Table of mean nearest-neighbour distance and band gap for crystals of space group Pnma that contain selenium

Values of mean nearest-neighbour distance and band gap for 14 crystals of space group Pnma that contain selenium. They were calculated in VASP with PBE. Mean atomic mass comes from the formula alone, not from the calculations.

<table>
<tr><th>crystal</th><th>mean nearest-neighbour distance (Å)</th><th>band gap (eV)</th><th>mean atomic mass (u)</th></tr>
<tr><td>NaAgSe</td><td>2.83</td><td>0.00</td><td>69.9</td></tr>
<tr><td>Sc2Se3</td><td>2.76</td><td>0.24</td><td>65.4</td></tr>
<tr><td>SrSnSe3</td><td>2.81</td><td>0.43</td><td>88.6</td></tr>
<tr><td>AgSe</td><td>2.58</td><td>0.44</td><td>93.4</td></tr>
<tr><td>CuSbSe2</td><td>2.48</td><td>0.54</td><td>85.8</td></tr>
<tr><td>TlAgSe</td><td>2.89</td><td>0.60</td><td>130.4</td></tr>
<tr><td>SeO3</td><td>1.84</td><td>0.63</td><td>31.7</td></tr>
<tr><td>Sb2Se3</td><td>2.67</td><td>0.75</td><td>96.1</td></tr>
<tr><td>Sc2PbSe4</td><td>2.76</td><td>1.19</td><td>87.6</td></tr>
<tr><td>LaSeBr</td><td>3.05</td><td>1.59</td><td>99.3</td></tr>
<tr><td>Cs2Se</td><td>3.60</td><td>1.82</td><td>114.9</td></tr>
<tr><td>KNaSe</td><td>3.09</td><td>2.01</td><td>47.0</td></tr>
<tr><td>ZnSeO4</td><td>1.73</td><td>2.12</td><td>34.7</td></tr>
<tr><td>CaSeO3</td><td>1.87</td><td>4.16</td><td>33.4</td></tr>
</table>

The band gap does not follow the mean atomic mass in any clear way in these data. The mean band gap is 2.30 eV over the 3 crystals that contain oxygen. Over the others it is 0.87 eV.